Here are 9 crystals that contain manganese. We calculated their maximum atomic spin moment, density and mean nearest-neighbour distance with r2SCAN, using GPAW 26.7.0. One column doesn't come from the calculations: the mean atomic mass. You get that from the formula.

<table>
<tr><th>crystal</th><th>mean atomic mass (u)</th><th>max. spin moment of an atom (μB)</th><th>density (g/cm³)</th><th>mean nearest-neighbour distance (Å)</th></tr>
<tr><td>MnGa2O4 (spinel)</td><td>37</td><td>4.4</td><td>5.633</td><td>2.014</td></tr>
<tr><td>V2MnO4 (spinel)</td><td>32</td><td>4.3</td><td>4.784</td><td>2.020</td></tr>
<tr><td>RbMnF3 (cubic perovskite)</td><td>39</td><td>4.5</td><td>4.285</td><td>2.298</td></tr>
<tr><td>MnTlF3 (cubic perovskite)</td><td>63</td><td>4.5</td><td>6.836</td><td>2.302</td></tr>
<tr><td>KLiMnCl6 (P312)</td><td>35</td><td>3.0</td><td>2.222</td><td>2.403</td></tr>
<tr><td>MgMn4S6 (R-3)</td><td>40</td><td>4.2</td><td>3.725</td><td>2.450</td></tr>
<tr><td>MnInCu2 (Heusler)</td><td>74</td><td>3.9</td><td>8.365</td><td>2.675</td></tr>
<tr><td>Mn3Sn (Fm-3m)</td><td>71</td><td>3.7</td><td>7.244</td><td>2.764</td></tr>
<tr><td>MnGaTe2I (P2/m)</td><td>101</td><td>4.3</td><td>5.338</td><td>2.785</td></tr>
</table>

Put the mean atomic mass next to the mean nearest-neighbour distance. Mostly, when one goes up, so does the other. The trend isn't perfect. Compare RbMnF3 with KLiMnCl6. Mean atomic mass: 39 u and 35 u. Mean nearest-neighbour distance: 2.298 Å and 2.403 Å. So RbMnF3 has the higher mean atomic mass, but its mean nearest-neighbour distance is smaller. Which crystal has the largest mean nearest-neighbour distance? That's MnGaTe2I, at 2.785 Å. The smallest belongs to MnGa2O4, at 2.014 Å.